**Films with (100) faces: surface energy and density of states near the Fermi level**

11 films with (100) faces listed. Their surface energy and density of states near the Fermi level were calculated with PBE, run in GPAW 26.7.0.

| crystal | crystal structure | film | surface energy (J/m²) | DOS within 0.2 eV of the Fermi level (states/eV per atom) |
|---|---|---|---|---|
| NiPdGe2(100) | Pmn2_1 | 8.8 Å | 1.21 | 0.5 |
| CoCuSi2(100) | Pmn2_1 | 5.1 Å | 1.62 | 0.5 |
| TiVGe2(100) | Immm | 7.1 Å | 1.70 | 1.1 |
| LiAl3(100) | I4/mmm | 8.1 Å | 0.89 | 0.4 |
| HfIrSi2(100) | Pmn2_1 | 12.1 Å | 1.41 | 0.4 |
| FeNi(100) | P4/nmm | 3.7 Å | 2.35 | 1.2 |
| NiPdSiGe(100) | Pmn2_1 | 5.1 Å | 1.23 | 0.4 |
| CoSbS(100) | Pmn2_1 | 9.1 Å | 1.05 | 0.7 |
| Ga3Co(100) | P4_2/mnm | 6.3 Å | 1.45 | 0.8 |
| Ta4NiRu(100) | I422 | 9.4 Å | 2.70 | 1.2 |
| HfTiSi2Ge2(100) | C2 | 6.6 Å | 1.54 | 0.6 |

- The 4 crystals that contain silicon average 0.5 states/eV per atom in density of states near the Fermi level. The others average 0.8 states/eV per atom.
- Where the density of states near the Fermi level is higher, the surface energy is mostly higher as well.
- CoSbS(100) is an exception with respect to HfIrSi2(100). Its density of states near the Fermi level is higher (0.7 states/eV per atom against 0.4 states/eV per atom), but its surface energy is lower (1.05 J/m² against 1.41 J/m²).
- Ga3Co(100) and CoCuSi2(100) are another exception. Ga3Co(100) has the higher density of states near the Fermi level (0.8 states/eV per atom against 0.5 states/eV per atom), but its surface energy is lower (1.45 J/m² against 1.62 J/m²).